# Calculated density, volume per atom and Young's modulus for a set of crystals of space group P4mm that contain platinum

For 11 crystals of space group P4mm that contain platinum, the density, volume per atom and Young's modulus were computed with PET-OMat-S in UPET 0.3.1. The table shows them. For completeness: the mean atomic mass is derived from the formula alone.

| crystal | density (g/cm³) | mean atomic mass (u) | volume per atom (Å³) | Young's modulus (GPa) |
|---|---|---|---|---|
| Ni3PdPt4 | 15.900 | 133 | 13.88 | 196.5 |
| CoNi2Cu4Pt | 10.899 | 78 | 11.91 | 115.0 |
| TiPtRuW | 14.039 | 132 | 15.61 | 163.3 |
| FeNiPtW | 14.996 | 123 | 13.66 | 255.2 |
| MnFe2Co5Pt2 | 11.532 | 85 | 12.26 | 204.4 |
| Al3CoAgPt | 8.555 | 74 | 14.33 | 95.9 |
| CoNi2PtSi8 | 5.946 | 50 | 13.87 | 113.1 |
| MnFe2Ni8Pt | 9.971 | 69 | 11.54 | 226.5 |
| Al3Ni3CuPt | 8.599 | 64 | 12.45 | 157.9 |
| Al2CuPt | 8.912 | 78 | 14.56 | 81.3 |
| MnFeNiPt | 11.518 | 91 | 13.14 | 196.8 |

As a tendency, a higher Young's modulus goes with a higher density. Not every pair follows the tendency. MnFe2Ni8Pt has a higher Young's modulus than TiPtRuW (226.5 GPa against 163.3 GPa), yet its density of 9.971 g/cm³ is lower than the 14.039 g/cm³ of TiPtRuW.